Band gap and electron affinity for a set of films that contain oxygen

For 13 films that contain oxygen, the band gap and electron affinity were calculated with LDA using VASP. The results are given in the table. The structures used in these calculations had previously been relaxed with PBEsol.

| crystal | crystal structure | film | band gap (eV) | electron affinity (eV) |
|---|---|---|---|---|
| SnO2(100) | P4_2/mnm | 9.5 Å | 1.55 | 6.82 |
| LiNbO3(0001) | R-3 | 9.4 Å | 4.00 | 3.09 |
| AlGaO3(11-20) | R-3 | 4.9 Å | 2.07 | 5.06 |
| HfTiO4(110) | Pmc2_1 | 7.1 Å | 3.45 | 4.42 |
| Al2O3(0001) | P3_121 | 8.3 Å | 3.42 | 3.86 |
| Ta2O5(010) | Cmmm | 19.5 Å | 0.82 | 5.11 |
| TiO2(101) | P4_2/mnm | 9.9 Å | 2.05 | 5.01 |
| TeO2(101) | P4_12_12 | 4.1 Å | 2.13 | 3.94 |
| Sc2O3(0001) | R-3c | 9.4 Å | 4.07 | 4.33 |
| SiO2(100) | P4_12_12 | 7.5 Å | 5.43 | 2.89 |
| Lu2O3(10-11) | P-3m1 | 8.1 Å | 3.34 | 2.52 |
| Cu2O(111) | Pn-3m | 7.3 Å | 0.62 | 4.60 |
| MgO(10-10) | wurtzite | 8.6 Å | 2.82 | 2.95 |

Of the crystals in the table, SnO2(100) has the largest electron affinity (6.82 eV) and Lu2O3(10-11) the smallest electron affinity (2.52 eV). With some exceptions, the crystals with a larger band gap are those with a smaller electron affinity. Although the band gap of Sc2O3(0001) (4.07 eV) is larger than that of Lu2O3(10-11) (3.34 eV), the electron affinity of Sc2O3(0001) (4.33 eV) is larger than that of Lu2O3(10-11) (2.52 eV).